**Density and volume per atom of crystals that contain palladium**

Calculations with PBE in VASP gave the density and volume per atom of 9 crystals that contain palladium, which are collected in the table. The column for mean atomic mass is obtained from the formula of each crystal and not from the calculations.

| crystal | structure | mean atomic mass (u) | density (g/cm³) | volume per atom (Å³) |
|---|---|---|---|---|
| PdCl4 | Pnnm | 50 | 2.99 | 27.54 |
| PdS3 | Cu3Au type | 51 | 5.21 | 16.13 |
| AgPdCl3 | P4mm | 64 | 4.13 | 25.80 |
| Zr2PdS3 | P-4m2 | 64 | 6.23 | 17.11 |
| TiPdSe2 | Pmmm | 78 | 5.57 | 23.26 |
| KPd2Se2I | I4/mmm | 89 | 5.21 | 28.52 |
| CaPd3I | Pm-3m | 97 | 6.34 | 25.48 |
| Pd2PtSe6 | P-3m1 | 98 | 7.72 | 21.06 |
| PdPtSe2 | P-4m2 | 115 | 8.44 | 22.59 |

In general, the density is higher where the mean atomic mass is higher. One departure from this concerns KPd2Se2I and Zr2PdS3. Although the mean atomic mass of KPd2Se2I is higher, at 89 u against 64 u, its density is lower, at 5.21 g/cm³ against 6.23 g/cm³. Density is the mean atomic mass divided by the volume per atom. The atoms of KPd2Se2I are heavier than those of Zr2PdS3, but each occupies 28.52 Å³, against 17.11 Å³. The larger volume per atom is therefore why KPd2Se2I is the less dense crystal. Averaged over the 4 crystals that contain selenium, the density is 6.73 g/cm³, against 4.98 g/cm³ for the remaining crystals. A nearly equal mean atomic mass (50 u for PdCl4, 51 u for PdS3) does not bring an equal density here: the values are 2.99 g/cm³ and 5.21 g/cm³. The highest density in the table is that of PdPtSe2, at 8.44 g/cm³, and the lowest is that of PdCl4, at 2.99 g/cm³.